We calculate the formation energy and mean nearest-neighbour distance of 14 crystals of two elements with PET-OMAD-S in UPET, and the following table reports the results. The formula of each crystal fixes its mean atomic mass, so this column is not a computed result.

| crystal | structure | formation energy (eV/atom) | mean nearest-neighbour distance (Å) | mean atomic mass (u) |
|---|---|---|---|---|
| Si5C | C2/m | 0.38 | 2.1083 | 25.4 |
| Sc3Ta2 | P3m1 | 0.18 | 2.9953 | 99.4 |
| InN | rock salt | 0.15 | 2.3257 | 64.4 |
| RuRe | R-3m | 0.03 | 2.7031 | 143.6 |
| SiGe | P3m1 | 0.01 | 2.3840 | 50.4 |
| Hg7Pd | Pmm2 | −0.05 | 2.8797 | 188.8 |
| Nb3Al | Pm-3n | −0.18 | 2.6489 | 76.4 |
| TlS | I4/mcm | −0.22 | 2.7522 | 118.2 |
| TiAl2 | Fddd | −0.22 | 2.6822 | 33.9 |
| Hf3B2 | P6_3/mmc | −0.30 | 2.3261 | 111.4 |
| AlAu | P2_1/m | −0.42 | 2.5868 | 112.0 |
| TaSi | Pnma | −0.53 | 2.5114 | 104.5 |
| Ga2Se3 | P6_122 | −0.53 | 2.3891 | 75.3 |
| Si3N4 | P31c | −1.26 | 1.7331 | 20.0 |

Sc3Ta2 shows the largest mean nearest-neighbour distance in the table (2.9953 Å), while Si3N4 shows the smallest (1.7331 Å). A higher mean atomic mass tends to go with a larger mean nearest-neighbour distance in this table. One exception concerns Hf3B2 and TiAl2: Hf3B2 has the higher mean atomic mass, 111.4 u compared with 33.9 u, but its mean nearest-neighbour distance, 2.3261 Å, is smaller than the 2.6822 Å of TiAl2.